# Computed values of density and volume per atom for crystals that contain oxygen

The following table gives 14 crystals that contain oxygen together with their density and volume per atom, as obtained from CHGNet 0.3.0 calculations run in the chgnet package.

\begin{tabular}{lrrr}
\hline
crystal & structure & density (g/cm³) & volume per atom (Å³) \\
\hline
CaFeBrO2 & C2/m & 3.850 & 17.9 \\
SrCaTi2O6 & I-42m & 4.468 & 11.9 \\
ZrTiO4 & Pc & 4.937 & 11.4 \\
CdAl2O4 & spinel & 5.039 & 10.8 \\
NbMnO4 & P2/c & 5.111 & 11.5 \\
YAgO2 & P6\_3/mmc & 5.571 & 17.0 \\
GaFeO3 & R32 & 5.580 & 10.3 \\
Ga2O3 & R3m & 5.826 & 10.7 \\
LaScCdO4 & I4mm & 5.846 & 14.6 \\
WMoO5 & Amm2 & 6.003 & 14.2 \\
Sr2LaTaO6 & P4/mmm & 6.037 & 16.3 \\
YTaO4 & P2\_1 & 7.488 & 12.3 \\
GaCuW2O8 & P2 & 7.709 & 11.3 \\
TaVO4 & P-4m2 & 7.790 & 10.5 \\
\hline
\end{tabular}

In this table the density and the volume per atom show no clear relation to each other. The density of a crystal is its mean atomic mass divided by its volume per atom. With the mass in u and the volume in Å³, multiplying by 1.6605 gives the density in g/cm³. If we separate out the 3 crystals that contain tantalum, their density averages 7.105 g/cm³, against 5.449 g/cm³ for the others. The density of YAgO2, 5.571 g/cm³, is close to the 5.580 g/cm³ of GaFeO3, but the two crystals are clearly apart in volume per atom, with 17.0 Å³ and 10.3 Å³. At one end of the range is TaVO4, whose density is highest in the table at 7.790 g/cm³, and at the other end is CaFeBrO2, whose density is lowest, at 3.850 g/cm³.

These results do not show that every crystal listed can be made. Some of them have so far existed only on paper.